**Electron affinity, ionisation energy and minimum direct gap for films with (100) faces: calculated values**

Below, the electron affinity, ionisation energy and minimum direct gap are listed for 9 films with (100) faces. These values were obtained from calculations with PBE in CP2K. Structural relaxation had been carried out beforehand with LDA.

| crystal | crystal structure | film | electron affinity (eV) | ionisation energy (eV) | minimum direct gap (eV) |
|---|---|---|---|---|---|
| ZrTi3O8(100) | Cmmm | 9.7 Å | 5.63 | 7.24 | 1.6 |
| Si3Ge2C(100) | I-4m2 | 3.6 Å | 4.25 | 4.45 | 0.2 |
| Ga2S3(100) | Imm2 | 12.6 Å | 4.00 | 5.95 | 1.9 |
| Ga2InAs3(100) | Imm2 | 8.1 Å | 3.88 | 4.90 | 1.1 |
| SrTiO3(100) | I4/mcm | 8.2 Å | 3.73 | 6.28 | 2.5 |
| Si2GeSn(100) | Pmma | 4.0 Å, H-capped | 3.46 | 4.70 | 1.2 |
| Li3AlGa2O6(100) | C2/m | 12.9 Å | 3.02 | 5.25 | 2.2 |
| LaLuO3(100) | Pnma | 8.8 Å | 2.12 | 5.11 | 3.0 |
| ZrHfO4(100) | Pmmn | 5.3 Å | 2.07 | 4.57 | 2.5 |

The minimum direct gap is largest for LaLuO3(100) (3.0 eV) and smallest for Si3Ge2C(100) (0.2 eV). A tendency can be seen for the minimum direct gap to be smaller where the electron affinity is larger.

This does not hold for ZrTi3O8(100) and Ga2InAs3(100). The electron affinity of ZrTi3O8(100) is larger (5.63 eV against 3.88 eV), but its minimum direct gap is larger, at 1.6 eV against 1.1 eV. A mean minimum direct gap of 2.4 eV is found for the 5 crystals that contain oxygen, compared with 1.1 eV for the rest.